# Net spin moment per atom and density of states near the Fermi level for a set of films with (110) faces

For 7 films with (110) faces, we calculated the net spin moment per atom and density of states near the Fermi level with WC, using FLEUR, and collect the results in the following table. Before these calculations, the structures were relaxed with a different method, PBEsol.

```
crystal        crystal structure                     film  net moment per atom (μB)  DOS within 0.2 eV of the Fermi level (states/eV per atom)
Eu2TeS(110)               P4/mmm                    6.1 Å                       3.5                                                        2.5
Co3PdPt2(110)                  –  11 Å, Pd at the surface                       1.1                                                        1.3
NiCu(110)                 P4/mmm                    7.0 Å                       0.3                                                        1.1
FeNi(110)                 P4/mmm                    5.2 Å                       1.8                                                        1.0
FePt(110)                 P4/mmm                    9.5 Å                       1.7                                                        0.9
MnNi2Sb(110)             Heusler                    4.2 Å                       1.2                                                        0.8
Mn2AlCu(110)                Pmmm                    8.6 Å                       1.5                                                        0.8
```

In this table, the density of states near the Fermi level and the net spin moment per atom show no clear relation to each other.